**Crystals of three elements: density and volume per atom**

This file holds density and volume per atom for 14 crystals of three elements. The values come from PBE calculations run in SIESTA. The mean atomic mass is not a calculated result. It follows from the formula.

```
crystal,structure,mean atomic mass (u),density (g/cm³),volume per atom (Å³)
Ta5NbC6,P-6,89.1,12.04,12.30
InNi4Si,P-6m2,62.9,8.23,12.70
MgZn2Pd,Heusler,65.4,7.12,15.25
Zr3Ti2N5,I4/mmm,43.9,6.44,11.34
LaTiO3,I4/mcm,47.0,6.26,12.45
NbRuO4,Cmmm,43.0,6.24,11.44
HfTiO4,C2/m,48.4,6.19,12.98
ZrTi9Ge6,Amm2,59.9,5.94,16.73
BaAg2S2,P-3m1,83.4,5.61,24.71
CoNiSi4,R-3m,38.3,4.84,13.15
CsMnI3,P6_3/mmc,113.7,4.55,41.53
Ca3SiO,Pm-3m,32.9,2.58,21.11
CaMg9Co2,P6/mmm,31.4,2.32,22.50
K4NaCl5,R-3m,35.7,1.93,30.67
```

- Among these crystals, the volume per atom of CsMnI3 is largest, at 41.53 Å³. The volume per atom of Zr3Ti2N5 is smallest, at 11.34 Å³.
- The table shows a trend. Where the density is higher, the volume per atom is mostly smaller.
- One exception is InNi4Si. It has a higher density than NbRuO4 (8.23 g/cm³ against 6.24 g/cm³), but its volume per atom is larger (12.70 Å³ against 11.44 Å³).
- The density of InNi4Si is higher than that of NbRuO4, even with a larger volume per atom. This comes from its heavier atoms. They weigh 62.9 u on average, compared with 43.0 u for NbRuO4.